**Outward shift of the neighbours and maximum shift of a host atom of point defects in crystals that contain oxygen**

The table lists the outward shift of the neighbours and maximum shift of a host atom of 11 point defects in crystals that contain oxygen, calculated with CHGNet 0.3.0+D3(BJ) in the chgnet package.

```
crystal    crystal structure                                                                  defect  mean outward shift of neighbours (Å)  max. shift of a host atom (Å)
HfO2                       –                                      O vacancy, sheet, cell of 35 atoms                                  0.08                          0.171
NaCrO2                  R-3m                                            Cr vacancy, cell of 27 atoms                                  0.21                          0.234
MgZnO2                  P3m1                              Zn vacancy (site 3 of 3), cell of 35 atoms                                  0.27                          0.480
Ba2HfTiO6              Fm-3m                                     Ti-on-Hf antisite, cell of 40 atoms                                 −0.06                          0.143
LiCo3O6                 C2/m                              Co vacancy (site 2 of 2), cell of 29 atoms                                  0.14                          1.697
SrTiO3                P4/mmm   Sr vacancy, +1.5% biaxial strain in the (001) plane, cell of 29 atoms                                  0.08                          0.094
NiO2                   P-3m1  Ni vacancy, −0.5% biaxial strain in the (0001) plane, cell of 26 atoms                                  0.02                          0.038
AlInCdO4                Imma                                     Cd-on-In antisite, cell of 28 atoms                                  0.08                          0.103
Li2TaNbO6                 R3                       Nb-on-Li antisite (site 2 of 2), cell of 40 atoms                                  0.01                          0.178
VAl3O6                    R3                                             V vacancy, cell of 39 atoms                                  0.10                          0.265
Si2CO6                    C2                                      Si-on-C antisite, cell of 36 atoms                                  0.21                          0.215
```

The maximum shift of a host atom mostly rises with the outward shift of the neighbours: a larger outward shift of the neighbours tends to come with a larger maximum shift of a host atom. The Sr vacancy in SrTiO3 goes against this: its outward shift of the neighbours is larger than that of the Nb-on-Li antisite in Li2TaNbO6 (0.08 Å against 0.01 Å), yet its maximum shift of a host atom is smaller (0.094 Å against 0.178 Å). The Ni vacancy in NiO2 and the Ti-on-Hf antisite in Ba2HfTiO6 likewise run against the trend, since the outward shift of the neighbours of the Ni vacancy in NiO2 is larger, 0.02 Å compared with −0.06 Å, while its maximum shift of a host atom is smaller, 0.038 Å compared with 0.143 Å.